Below are 10 crystals of space group P4/mmm that contain sulfur. Their mean nearest-neighbour distance, density and formation energy come from calculations with PBE in VASP 6.6.1. The mean atomic mass is not a calculated result. It follows from the formula.

| crystal | mean nearest-neighbour distance (Å) | density (g/cm³) | formation energy (eV/atom) | mean atomic mass (u) |
|---|---|---|---|---|
| NdTiSO2 | 2.235 | 5.603 | -2.536 | 51 |
| PrAlSO2 | 2.178 | 5.541 | -2.328 | 46 |
| VCdSO2 | 2.161 | 5.270 | -1.376 | 45 |
| Ca2CdCuS4 | 2.755 | 3.804 | -1.086 | 48 |
| Na2HgSI | 2.895 | 4.295 | -0.833 | 81 |
| RuPbSO2 | 2.243 | 7.978 | -0.575 | 74 |
| MgHg3Pb2S6 | 2.711 | 7.379 | -0.343 | 103 |
| HgPb3Te2S2 | 3.032 | 7.755 | -0.294 | 143 |
| Zn3CdTe2S2 | 2.683 | 5.925 | -0.197 | 78 |
| ZnHgS2 | 2.660 | 7.071 | -0.145 | 83 |

In most cases, a higher mean atomic mass goes with a higher formation energy. There may be exceptions. The trend does not hold for NdTiSO2 and VCdSO2. NdTiSO2 has a mean atomic mass of 51 u and VCdSO2 one of 45 u. Still, the formation energy of NdTiSO2 is lower: -2.536 eV/atom against -1.376 eV/atom. In the table, the formation energy ranges from -2.536 eV/atom for NdTiSO2 to -0.145 eV/atom for ZnHgS2. So ZnHgS2 has the highest formation energy and NdTiSO2 the lowest formation energy. We split the table into two groups. The 4 crystals that contain oxygen have a mean formation energy of -1.704 eV/atom. The others average -0.483 eV/atom.

PBE usually gives volumes slightly larger than measured ones. So the densities are slightly too low.